The table lists the Young's modulus, Poisson's ratio and band gap of 9 crystals that contain nitrogen, calculated with optB88-vdW in VASP 6.6.1.

\begin{tabular}{lrrrr}
\hline
crystal & structure & Young's modulus (GPa) & Poisson's ratio & band gap (eV) \\
\hline
BN & wurtzite & 860.57 & 0.1173 & 5.399 \\
B4PN3 & P-43m & 597.58 & 0.1413 & 1.999 \\
TiN & rock salt & 466.47 & 0.2255 & 0.000 \\
HfN & rock salt & 395.40 & 0.2623 & 0.000 \\
ScN & rock salt & 384.82 & 0.1904 & 0.000 \\
ZrN & rock salt & 374.96 & 0.2550 & 0.000 \\
V2CN & P-6m2 & 268.53 & 0.3256 & 0.000 \\
InN & rock salt & 244.27 & 0.2518 & 0.000 \\
Al4PN3 & P-43m & 221.00 & 0.2569 & 0.000 \\
\hline
\end{tabular}

In general, the Young's modulus is higher where the band gap is larger. Among these crystals, the Young's modulus is highest for BN, at 860.57 GPa, and lowest for Al4PN3, at 221.00 GPa. The series TiN 466.47 GPa, ZrN 374.96 GPa, HfN 395.40 GPa differs in one element only, taken down its group, but the Young's modulus shows no consistent direction.